Transverse speed of sound and elastic constant C44 in a set of crystals that contain calcium

The table lists 14 crystals that contain calcium. For each, it gives the transverse speed of sound and elastic constant C44. All values were calculated with MACE-MPA-0 in MACE 0.3.16.

```
crystal       structure  transverse speed of sound (km/s)  C44 (GPa)
CaZrP2             R-3m                               3.8       64.8
SrCaNb2O6         Fm-3m                               3.7       46.2
Ca2TiReO6         Fm-3m                               3.5       49.2
CaMoSnO6           P312                               3.0       34.7
SrCaRu2O6        P4/mmm                               2.9       48.4
Sr3CaPtO6          R-3c                               2.9       51.7
BaCaRu2O6        P4/mmm                               2.8       50.5
BaSrCa2Sb2O        I4mm                               2.5       21.8
CaZnO2              R3m                               2.4       12.3
CaPt3PbO8           R3m                               1.8       18.2
CaSn3        Cu3Au type                               1.7       22.3
CaHfO2              R3m                               1.7       21.5
CaZn10Cd         P6/mmm                               1.7       17.7
Ca3In3CdPb         R-3m                               1.4       17.1
```

A higher transverse speed of sound mostly goes with a higher elastic constant C44. The link is not strict. Not every pair fits. SrCaNb2O6 has the higher transverse speed of sound, 3.7 km/s compared with 2.9 km/s for Sr3CaPtO6. Its elastic constant C44, 46.2 GPa, is lower than the 51.7 GPa of Sr3CaPtO6. Among these crystals, CaZrP2 has the highest transverse speed of sound. Ca3In3CdPb has the lowest one.